**Calculated volume per atom and density for crystals of space group P4/mmm**

For 13 crystals of space group P4/mmm, the volume per atom and density given below were obtained from r2SCAN calculations performed in VASP 6.6.1.

| crystal | volume per atom (Å³) | density (g/cm³) |
|---|---|---|
| NaSn2BiO6 | 13.1 | 7.156 |
| VPd | 13.9 | 9.387 |
| TaP4 | 16.7 | 6.078 |
| Na2ClF | 17.7 | 2.360 |
| Sr2LiAuO4 | 14.0 | 6.585 |
| La2LuAlO6 | 13.0 | 7.340 |
| AlFe5Si4 | 10.4 | 6.700 |
| NaScSn2O6 | 12.6 | 5.295 |
| Lu2YAlN | 20.4 | 7.812 |
| SrCa2PN | 22.6 | 3.125 |
| Ge2SeS | 20.9 | 5.082 |
| LaPd2Sn | 21.4 | 9.109 |
| TiAlRh2 | 14.1 | 8.250 |

The density shows no systematic dependence on the volume per atom among these crystals. Dividing the mean atomic mass in u by the volume per atom in Å³ and multiplying by 1.6605 gives the density in g/cm³. The density ranges from 2.360 g/cm³ for Na2ClF to 9.387 g/cm³ for VPd.